Using VASP 6.6.1, r2SCAN+D3(BJ) calculations were carried out for 15 point defects in crystals that contain selenium. The table holds their calculated defect formation energy and density of states near the Fermi level.

<table>
<tr><th>crystal</th><th>crystal structure</th><th>defect</th><th>defect formation energy (eV)</th><th>DOS within 0.4 eV of the Fermi level (states/eV per atom)</th></tr>
<tr><td>Ta2PdSe3S3</td><td>Cm</td><td>Ta vacancy (next to 3 S and 4 Se), cell of 26 atoms</td><td>6.24</td><td>0.19</td></tr>
<tr><td>NbWMo2Se8</td><td>Pmm2</td><td>Mo vacancy (site 1 of 2), cell of 23 atoms</td><td>5.61</td><td>0.55</td></tr>
<tr><td>NbMoSe2S2</td><td>P-6m2</td><td>S-on-Mo antisite, cell of 24 atoms</td><td>4.82</td><td>0.51</td></tr>
<tr><td>TaWSe2S2</td><td>P3m1</td><td>Ta vacancy, cell of 23 atoms</td><td>4.56</td><td>0.24</td></tr>
<tr><td>TaWSe3S</td><td>P3m1</td><td>S vacancy, cell of 23 atoms</td><td>4.13</td><td>0.38</td></tr>
<tr><td>Zr2HfTaSe8</td><td>P2/m</td><td>Se vacancy (next to 2 Hf and 1 Zr), cell of 23 atoms</td><td>4.08</td><td>0.46</td></tr>
<tr><td>ZrHfTe2Se2</td><td>P3m1</td><td>Se vacancy (next to 3 Zr), cell of 23 atoms</td><td>4.07</td><td>0.32</td></tr>
<tr><td>Zr3TiTe7Se</td><td>P3m1</td><td>Ti-on-Te antisite (site 2 of 7), cell of 36 atoms</td><td>3.84</td><td>0.56</td></tr>
<tr><td>W2Te3Se</td><td>Pm</td><td>Se vacancy (site 1 of 2), cell of 23 atoms</td><td>3.69</td><td>0.30</td></tr>
<tr><td>NbMo3Se8</td><td>Pmm2</td><td>Se vacancy (site 3 of 4), cell of 23 atoms</td><td>3.41</td><td>0.35</td></tr>
<tr><td>GeSeS</td><td>P-3m1</td><td>S-on-Ge antisite (next to 6 Se), cell of 54 atoms</td><td>1.36</td><td>0.14</td></tr>
<tr><td>TaMoSe2S2</td><td>P-6m2</td><td>Ta interstitial, cell of 25 atoms</td><td>0.27</td><td>0.28</td></tr>
<tr><td>Sb8Se3</td><td>R-3m</td><td>Sb vacancy (site 3 of 4), cell of 43 atoms</td><td>0.15</td><td>0.22</td></tr>
<tr><td>NbMo3Se4S4</td><td>Pm</td><td>Nb-on-Mo antisite (next to 3 S and 3 Se), cell of 24 atoms</td><td>-0.59</td><td>0.33</td></tr>
<tr><td>ZrPtTeSe3</td><td>P3m1</td><td>Zr interstitial, cell of 25 atoms</td><td>-1.51</td><td>0.45</td></tr>
</table>

The Ta vacancy in Ta2PdSe3S3 had the highest defect formation energy, at 6.24 eV, and the Zr interstitial in ZrPtTeSe3 the lowest, at -1.51 eV. No clear relation between the defect formation energy and the density of states near the Fermi level appeared in this table. For the 4 entries that contain tungsten, the mean defect formation energy came to 4.50 eV. For the others it came to 2.38 eV. Only neutral defects were considered, and the pure elements served as the reservoirs for exchanged atoms.